**The elastic constant C11, maximum zone-centre phonon frequency without LO shift, Young's modulus and lattice parameter a of crystals with the half-Heusler structure that contain antimony**

Using PET-OMat-S in UPET 0.3.1, the elastic constant C11, maximum zone-centre phonon frequency without LO shift, Young's modulus and lattice parameter a were calculated for 17 crystals with the half-Heusler structure that contain antimony, and these values make up the table below.

\begin{tabular}{lrrrr}
\hline
crystal & C11 (GPa) & max. phonon at Γ, no LO shift (cm⁻¹) & Young's modulus (GPa) & a (Å) \\
\hline
CdCuSb & 102.95 & 143 & 70 & 6.370 \\
LaPtSb & 149.39 & 147 & 83 & 6.862 \\
LuPdSb & 144.71 & 149 & 120 & 6.519 \\
SrCuSb & 96.07 & 149 & 28 & 6.801 \\
LaNiSb & 178.67 & 154 & 100 & 6.618 \\
MgAuSb & 79.68 & 174 & 45 & 6.527 \\
LuNiSb & 203.26 & 187 & 166 & 6.256 \\
VOsSb & 190.24 & 196 & 71 & 6.086 \\
MgCuSb & 103.62 & 206 & 92 & 6.233 \\
ScPdSb & 151.87 & 210 & 127 & 6.380 \\
ScPtSb & 162.54 & 217 & 134 & 6.390 \\
FeNiSb & 145.19 & 221 & 77 & 5.868 \\
ScNiSb & 198.53 & 240 & 168 & 6.103 \\
TaFeSb & 323.23 & 261 & 209 & 5.953 \\
NbFeSb & 310.28 & 268 & 220 & 5.961 \\
VFeSb & 280.75 & 276 & 161 & 5.788 \\
LiMgSb & 54.64 & 393 & 50 & 6.361 \\
\hline
\end{tabular}

The elastic constant C11 and the Young's modulus appear to be linked, since a higher elastic constant C11 generally comes with a higher Young's modulus in this set. An example that breaks the trend is VOsSb, whose elastic constant C11 of 190.24 GPa is higher than the 144.71 GPa of LuPdSb, but whose Young's modulus of 71 GPa is lower than the 120 GPa of LuPdSb. The series VFeSb 161 GPa, NbFeSb 220 GPa, TaFeSb 209 GPa shows no steady trend in Young's modulus as one element is replaced by the next one down its group.